Data set of crystals of space group P-6m2: elastic constant C33, density of states near the Fermi level, elastic constant C44 and density

For 14 crystals of space group P-6m2 we calculated the elastic constant C33, density of states near the Fermi level, elastic constant C44 and density with r2SCAN, using the unnamed code, and collected the results in the table below.

| crystal | C33 (GPa) | DOS within 0.2 eV of the Fermi level (states/eV per atom) | C44 (GPa) | density (g/cm³) |
|---|---|---|---|---|
| TaCo6W | 551.4 | 0.9 | 130.6 | 13.060 |
| TiAl2Rh | 265.5 | 0.7 | 103.2 | 5.578 |
| Zr3MoN4 | 496.1 | 0.5 | 101.4 | 7.689 |
| TiAl2Ag | 231.6 | 0.4 | 71.3 | 5.345 |
| HfTi2NbN4 | 621.2 | 0.4 | 106.5 | 8.493 |
| ZrMo3N4 | 545.2 | 0.4 | 113.6 | 8.590 |
| NbAlWC | 340.4 | 0.4 | 157.6 | 9.481 |
| NbMo3N4 | 742.0 | 0.3 | 242.8 | 8.888 |
| HfNb3C2N2 | 634.0 | 0.3 | 92.2 | 9.466 |
| W2SiGe | 420.4 | 0.3 | 203.7 | 12.683 |
| W2SiC | 608.9 | 0.3 | 236.7 | 13.489 |
| Nb2AsP | 381.3 | 0.2 | 176.8 | 7.214 |
| TaNb3N4 | 673.7 | 0.2 | 215.3 | 10.061 |
| W2MoC3 | 955.5 | 0.2 | 297.5 | 13.309 |

The highest elastic constant C44 here is that of W2MoC3, 297.5 GPa, and the lowest is that of TiAl2Ag, 71.3 GPa. Across the table, a higher density tends to go with a higher elastic constant C44. TaCo6W and NbMo3N4 are an example where the tendency fails: the density of TaCo6W is higher (13.060 g/cm³ against 8.888 g/cm³), and still its elastic constant C44, 130.6 GPa, is lower than the 242.8 GPa found for NbMo3N4. The 3 crystals that contain titanium have a mean elastic constant C44 of 93.7 GPa. The others have a mean of 178.9 GPa.